## Computed minimum direct gaps of crystals that contain sodium

This table holds minimum direct gaps of 9 crystals that contain sodium. None of it is measured. I calculated everything with PW91 in SIESTA. Before computing the values, I relaxed the structures with PBE. The mean atomic mass is not computed. I derived it from the formula.

```
crystal            mean atomic mass (u)  minimum direct gap (eV)
KNaPt4Se3S3 (Cm)                  97.96                      1.0
NaScSn2O6 (I-42m)                 40.14                      1.3
NaBiO2 (P4mm)                     65.99                      1.5
NaScZr2O6 (I-42m)                 34.64                      3.1
NaScHf2O6 (I-42m)                 52.09                      3.1
NaLiNb2O6 (R3)                    31.17                      3.2
NaLiC2 (C2)                       13.49                      3.6
Na2TaNbO6 (C2/c)                  41.58                      3.8
NaHClF (R3m)                      19.61                      4.9
```

The minimum direct gap ranges from 1.0 eV for KNaPt4Se3S3 to 4.9 eV for NaHClF. The minimum direct gap and the mean atomic mass tend to move in opposite directions here. Compare NaScHf2O6 and NaScSn2O6. The minimum direct gap of NaScHf2O6 is larger (3.1 eV against 1.3 eV), but its mean atomic mass, 52.09 u, is higher than that of NaScSn2O6, 40.14 u. I see one more departure in Na2TaNbO6 and NaScZr2O6. Although Na2TaNbO6 has the larger minimum direct gap at 3.8 eV (NaScZr2O6: 3.1 eV), the mean atomic mass of Na2TaNbO6 is higher, at 41.58 u compared with 34.64 u for NaScZr2O6. Calculations of this kind do not show whether all of these crystals can be made. Some exist only on paper.